The following 7 crystals that contain antimony are listed with their formation energy and minimum direct gap, as calculated with TM in the program VASP.

```json
[
  {"crystal": "In3SbP2", "structure": "I-4m2", "formation energy (eV/atom)": -0.08, "minimum direct gap (eV)": 0.19},
  {"crystal": "ZnGeSb2", "structure": "I-42d", "formation energy (eV/atom)": 0.07, "minimum direct gap (eV)": 0.20},
  {"crystal": "B2SbP", "structure": "P-4m2", "formation energy (eV/atom)": 0.11, "minimum direct gap (eV)": 0.62},
  {"crystal": "Al2GaSb2P", "structure": "Imm2", "formation energy (eV/atom)": -0.15, "minimum direct gap (eV)": 0.71},
  {"crystal": "AlSb", "structure": "P4_2/mnm", "formation energy (eV/atom)": 0.04, "minimum direct gap (eV)": 1.00},
  {"crystal": "AlSb", "structure": "wurtzite", "formation energy (eV/atom)": -0.04, "minimum direct gap (eV)": 1.19},
  {"crystal": "AlSb", "structure": "zinc blende", "formation energy (eV/atom)": -0.04, "minimum direct gap (eV)": 1.92}
]
```

The minimum direct gap ranges from 0.19 eV for In3SbP2 to 1.92 eV for AlSb (zinc blende). There is no obvious connection here between the minimum direct gap and the formation energy.